With FLEUR MaX-R8.1, the band gaps were computed at the PBE level for 10 crystals that contain sulfur, which are collected in the following table. Prior to these calculations, all structures were relaxed with PBEsol. The mean atomic mass listed in the table follows from the formula of each crystal rather than from the computed results.

| crystal | structure | band gap (eV) | mean atomic mass (u) |
|---|---|---|---|
| LiScS2 | R-3m | 1.42 | 29.0 |
| ScS | rock salt | 0.00 | 38.5 |
| Zn4SeS3 | Pm | 1.89 | 54.6 |
| GeSb2S4 | I-4m2 | 0.00 | 63.5 |
| CdSn4S5 | I-4m2 | 0.00 | 74.8 |
| Ag4SO | P-43m | 0.86 | 79.9 |
| Hf4BS2N | P-3m1 | 0.00 | 100.4 |
| CdHgSeS | R3m | 0.00 | 106.0 |
| Pb4Se3S | Imma | 0.22 | 137.2 |
| Pb6Te2SeS3 | C2/m | 0.38 | 139.5 |

No clear relation between the mean atomic mass and the band gap is seen in this table.